This table gives effective hole mass, effective electron mass and formation energy for 15 crystals that contain gallium. None of these values are measured. They come from LDA calculations carried out in SIESTA.

| crystal | hole mass (mₑ) | electron mass (mₑ) | formation energy (eV/atom) |
|---|---|---|---|
| Mg3Ga2Cl2O5 (I4/mmm) | 1.3 | 0.40 | -2.174 |
| ScAl2GaN4 (Cm) | 2.2 | 0.31 | -1.718 |
| Al2Ga3InN6 (P3m1) | 0.6 | 0.21 | -1.104 |
| Al2GaInS6 (P-3m1) | 0.3 | 0.41 | -0.898 |
| AlGaSe3 (Cm) | 0.7 | 0.18 | -0.666 |
| Ga3Se2S (Cm) | 0.2 | 0.12 | -0.631 |
| ZnGaInSe4 (I-4) | 0.2 | 0.10 | -0.585 |
| Ga3InSe4 (P3m1) | 0.1 | 0.07 | -0.536 |
| Al3Ga4As7 (C2) | 0.1 | 0.07 | -0.400 |
| Al5Ga2Sb2As5 (R3m) | 0.2 | 0.35 | -0.365 |
| Al2Ga2SbP3 (Pm) | 0.2 | 0.15 | -0.362 |
| AlGa6InAs8 (Pm) | 0.1 | 0.03 | -0.327 |
| Ga4InAs2P3 (R3m) | 0.1 | 0.07 | -0.316 |
| AlGa4Sb2As2P (Cm) | 0.1 | 0.05 | -0.262 |
| AlGa5Sb4As2 (C222) | 0.1 | 0.02 | -0.177 |

Crystals with a higher formation energy mostly have a smaller effective hole mass, though this is a tendency and not a strict rule. Al2Ga2SbP3 and Ga3InSe4 go against this trend. Al2Ga2SbP3 has the higher formation energy of the two (-0.362 eV/atom against -0.536 eV/atom), yet its effective hole mass (0.2 mₑ) is larger than that of Ga3InSe4 (0.1 mₑ).